The table lists the volume per atom, maximum zone-centre phonon frequency without LO shift and formation energy of 11 crystals that contain zinc, calculated with SevenNet-l3i5 in SevenNet.

| crystal | structure | volume per atom (Å³) | max. phonon at Γ, no LO shift (cm⁻¹) | formation energy (eV/atom) |
|---|---|---|---|---|
| ZnCoTe2 | P-3m1 | 20.1 | 141.0 | -0.147 |
| Mg5Zn2Se7 | Immm | 20.5 | 247.6 | -0.981 |
| ZnGa2Ir2 | I4/mmm | 16.5 | 266.1 | -0.090 |
| Zn2CdHg3S6 | P3m1 | 24.6 | 303.9 | -0.413 |
| MgZnCl4 | Cmmm | 22.3 | 314.6 | -1.454 |
| K4ZnP2 | R-3m | 34.9 | 345.4 | -0.437 |
| Zn4CdSnO6 | Cm | 14.1 | 493.1 | -1.241 |
| ZnBe2Cl6 | C222 | 28.7 | 522.5 | -1.275 |
| SrZn2CO | P3m1 | 14.9 | 573.7 | -0.472 |
| CaZnSn2O6 | R3 | 12.9 | 595.1 | -1.878 |
| Zn2GaIn3O8 | Cm | 12.8 | 660.3 | -1.564 |

Crystals with higher formation energies mostly have lower maximum zone-centre phonon frequencies without LO shift. The trend does not always hold. SrZn2CO has a higher formation energy than MgZnCl4 (-0.472 eV/atom against -1.454 eV/atom), yet its maximum zone-centre phonon frequency without LO shift is higher: 573.7 cm⁻¹ compared with 314.6 cm⁻¹. Zn2CdHg3S6 and Mg5Zn2Se7 also run against the trend. The formation energy of Zn2CdHg3S6 is higher (-0.413 eV/atom against -0.981 eV/atom), but the maximum zone-centre phonon frequency without LO shift of Zn2CdHg3S6, 303.9 cm⁻¹, is higher than the 247.6 cm⁻¹ found for Mg5Zn2Se7.